**Computed volume per atom, density of states near the Fermi level, formation energy and band gap for crystals of four elements**

The table lists the volume per atom, density of states near the Fermi level, formation energy and band gap of 10 crystals of four elements. All values come from calculations with LDA in GPAW.

```
crystal             volume per atom (Å³)  DOS within 0.2 eV of the Fermi level (states/eV per atom)  formation energy (eV/atom)  band gap (eV)
Al2GaPN2 (P3m1)                   13.461                                                        0.1                      -0.734          0.000
TaNbVN3 (P3m1)                     9.712                                                        0.1                      -1.525          0.000
PdIr3Si3Ge (Pm)                   14.295                                                        0.2                      -0.636          0.000
NiPtSiGe (Pmn2_1)                 13.784                                                        0.3                      -0.524          0.000
Ni3PdSiGe3 (Pm)                   13.152                                                        0.3                      -0.448          0.000
InAgAuPd (F-43m)                  16.521                                                        0.3                      -0.258          0.000
La2GaInAg4 (R-3m)                 21.099                                                        0.4                      -0.326          0.000
La2ScTiO6 (P4/mmm)                12.155                                                        0.4                      -3.636          0.000
Hf2NbMoN4 (P3m1)                  10.709                                                        0.4                      -1.389          0.000
GaAgSeS (R3m)                     21.143                                                        0.8                      -0.047          0.000
```

The table shows a tendency for the volume per atom to be larger when the formation energy is higher. Compared with PdIr3Si3Ge, Ni3PdSiGe3 has a higher formation energy (-0.448 eV/atom against -0.636 eV/atom) and still a volume per atom that is smaller (13.152 Å³ against 14.295 Å³). Among the crystals that contain silver, 3 in number, the volume per atom averages 19.588 Å³. Among the rest it averages 12.467 Å³. LDA usually gives band gaps smaller than the measured values. Whether all of these crystals can be made does not follow from such calculations. Some exist only on paper.